Here are mean nearest-neighbour distance, maximum zone-centre phonon frequency without LO shift and minimum optical phonon frequency of 16 crystals that contain tellurium. Every number comes from a PET-OMAD-S calculation in UPET.

\begin{tabular}{lrrrr}
\hline
crystal & structure & mean nearest-neighbour distance (Å) & max. phonon at Γ, no LO shift (cm⁻¹) & min. optical phonon at Γ (cm⁻¹) \\
\hline
Ge4TeSe2S & C2/m & 2.76 & 180.8 & -95.19 \\
Hg6Te3SeS2 & Pmmm & 2.86 & 180.4 & -79.14 \\
Sn3Pb3Te5S & Pmmm & 3.10 & 139.1 & -67.69 \\
Cd3TeS2 & P3m1 & 2.57 & 289.8 & 14.36 \\
CaMgTe4 & P2\_1/c & 2.86 & 228.8 & 14.78 \\
SnPb3Te2Se2 & C2/m & 3.06 & 120.5 & 18.95 \\
CaCu2SiTe4 & I-42m & 2.61 & 355.7 & 22.47 \\
Zn4CdTe5 & R3m & 2.65 & 198.2 & 26.70 \\
Zn3CdTeS3 & P3m1 & 2.39 & 331.3 & 33.97 \\
Cd4TeSe3 & P-43m & 2.66 & 176.6 & 37.23 \\
Sb4Te3Se3 & P-1 & 2.88 & 178.6 & 37.81 \\
KTeCN & Pbcm & 1.82 & 2046.8 & 42.28 \\
LiInTe2 & I-42d & 2.74 & 330.6 & 43.35 \\
ZnTe & P6\_222 & 2.67 & 203.4 & 46.81 \\
RuTe2 & Pa-3 & 2.65 & 224.3 & 90.94 \\
KYTe2 & R-3m & 3.17 & 182.5 & 91.54 \\
\hline
\end{tabular}

- Crystals with a higher maximum zone-centre phonon frequency without LO shift tend to have a smaller mean nearest-neighbour distance, though not without exceptions.
- CaMgTe4 goes against this: its maximum zone-centre phonon frequency without LO shift is higher than that of Cd4TeSe3 (228.8 cm⁻¹ against 176.6 cm⁻¹), yet its mean nearest-neighbour distance is larger (2.86 Å against 2.66 Å).
- The mean nearest-neighbour distance of KYTe2 is the largest in the set (3.17 Å), and that of KTeCN is the smallest (1.82 Å).

In this table an imaginary frequency is listed as a negative number. Any such entry shows that the structure, as given, is not stable. Not all of these crystals are necessarily makeable. The calculations don't address that, and some exist only on paper.